Calculated ionisation energy, band gap and electron affinity of films with (11-20) faces that contain nitrogen

This table summarizes calculated values of ionisation energy, band gap and electron affinity for 13 films with (11-20) faces that contain nitrogen. Each value comes from HSE06@PBE, as implemented in GPAW. The structures used here had previously been relaxed with PBEsol.

```
crystal             crystal structure                    film  ionisation energy (eV)  band gap (eV)  electron affinity (eV)
Al2GaN3(11-20)                   P3m1                   7.8 Å                    6.46          3.307                   3.155
Ga2In2AsP2N(11-20)                  –   8 Å, N at the surface                    5.66          1.682                   3.975
B2PN(11-20)                      P3m1                   7.2 Å                    5.23          1.835                   3.399
AlB3N4(11-20)                    P3m1                   6.7 Å                    6.22          3.502                   2.723
Y2AlInN4(11-20)                  P3m1                   7.2 Å                    4.55          2.228                   2.319
BaSrNF(11-20)                     R3m                   7.7 Å                    2.83          1.501                   1.327
B10Sb2P3N5(11-20)                   –  7 Å, Sb at the surface                    4.80          1.229                   3.571
BN(11-20)                    wurtzite                  12.7 Å                    7.53          5.437                   2.089
GaAl3N4(11-20)                   P3m1                   4.7 Å                    6.28          3.044                   3.231
GaBN2(11-20)                      R3m                   8.6 Å                    6.11          3.373                   2.740
GaInN2(11-20)                    P3m1                   8.4 Å                    6.13          1.678                   4.452
Al2GaInN4(11-20)                 P3m1                   6.5 Å                    6.31          2.512                   3.798
Ga3AlN4(11-20)                   P3m1                   4.7 Å                    6.38          2.674                   3.701
```

- At one end of the range stands BN(11-20), with a band gap of 5.437 eV, and at the other B10Sb2P3N5(11-20), with 1.229 eV.
- A higher ionisation energy generally goes along with a larger band gap in this set.
- An example of an exception is provided by Al2GaInN4(11-20) and GaBN2(11-20). The ionisation energy is higher for Al2GaInN4(11-20) (6.31 eV) than for GaBN2(11-20) (6.11 eV), but the band gap is smaller for Al2GaInN4(11-20), at 2.512 eV against 3.373 eV.